Crystals of space group Cm that contain phosphorus: formation energy, volume per atom, effective hole mass and density

We calculated the formation energy, volume per atom, effective hole mass and density of 15 crystals of space group Cm that contain phosphorus. The method was r2SCAN, and the program was VASP 6.6.1.

```
crystal	formation energy (eV/atom)	volume per atom (Å³)	hole mass (mₑ)	density (g/cm³)
Ga2In4As5P	-0.3977	26.0	0.069	5.348
AlGaIn4As3P3	-0.4169	25.1	0.157	4.808
AlGaIn3AsP4	-0.4514	23.9	0.223	4.448
Al8In2Sb2As3P5	-0.5147	23.8	0.346	3.735
Ga3SbAsP	-0.3679	23.7	0.125	5.095
Al5InAs5P	-0.5932	23.3	0.264	3.898
Al5GaSb2P4	-0.4877	23.1	0.318	3.423
Al6As5P	-0.6474	22.4	0.283	3.498
Ga4In2AsP5	-0.4372	22.4	0.199	4.566
Al4As3P	-0.6501	22.2	0.361	3.393
Ga5As4P	-0.4666	22.2	0.142	5.077
Al12Sb2AsP9	-0.6081	22.0	0.319	2.894
Ga2AsP	-0.4800	21.4	0.205	4.750
AlIn3BP5	-0.2946	21.3	0.235	4.184
AlGa3P2N2	-0.5120	15.3	0.459	4.429
```

Of all crystals listed, AlGa3P2N2 has the largest effective hole mass (0.459 mₑ). Ga2In4As5P has the smallest effective hole mass (0.069 mₑ). The effective hole mass generally decreases with increasing density. This holds for most, though not necessarily all, of the crystals. An example against the trend is AlGa3P2N2. Its density of 4.429 g/cm³ exceeds the 3.423 g/cm³ of Al5GaSb2P4. Its effective hole mass of 0.459 mₑ is nonetheless larger than that of Al5GaSb2P4, which is 0.318 mₑ. In density, AlGaIn3AsP4 and AlGa3P2N2 are almost the same, with 4.448 g/cm³ and 4.429 g/cm³. In effective hole mass, they differ markedly, with 0.223 mₑ and 0.459 mₑ.